# Calculated formation energy and mean nearest-neighbour distance for crystals of space group P4/mmm that contain platinum

For 11 crystals of space group P4/mmm that contain platinum, the table gives the formation energy and mean nearest-neighbour distance as calculated with PBE in Quantum ESPRESSO 7.5. One column is not a calculated result: the mean atomic mass, which is fixed by the formula.

| crystal | formation energy (eV/atom) | mean atomic mass (u) | mean nearest-neighbour distance (Å) |
|---|---|---|---|
| Al4Ni3Pt | -0.703 | 59.89 | 2.532 |
| MnFePt6 | -0.292 | 160.16 | 2.757 |
| Fe9PdPt2 | -0.041 | 83.27 | 2.632 |
| PtW | -0.172 | 189.46 | 2.738 |
| MnNi9Pt2 | -0.078 | 81.11 | 2.545 |
| Co2PtRuSi8 | -0.409 | 53.22 | 2.347 |
| Al2Pt | -0.590 | 83.01 | 2.589 |
| NiPt | -0.094 | 126.89 | 2.642 |
| AuPt | 0.079 | 196.03 | 2.840 |
| Ti4Co5Pt | -0.314 | 68.12 | 2.502 |
| CoNi9Pt2 | -0.043 | 81.44 | 2.516 |

At the top of the range of mean nearest-neighbour distance is AuPt with 2.840 Å. At the bottom is Co2PtRuSi8 with 2.347 Å. On the whole, the mean atomic mass is higher where the mean nearest-neighbour distance is larger. Al4Ni3Pt goes against this tendency. Its mean nearest-neighbour distance is larger than that of Ti4Co5Pt (2.532 Å against 2.502 Å), yet its mean atomic mass, 59.89 u, is lower than the 68.12 u of Ti4Co5Pt.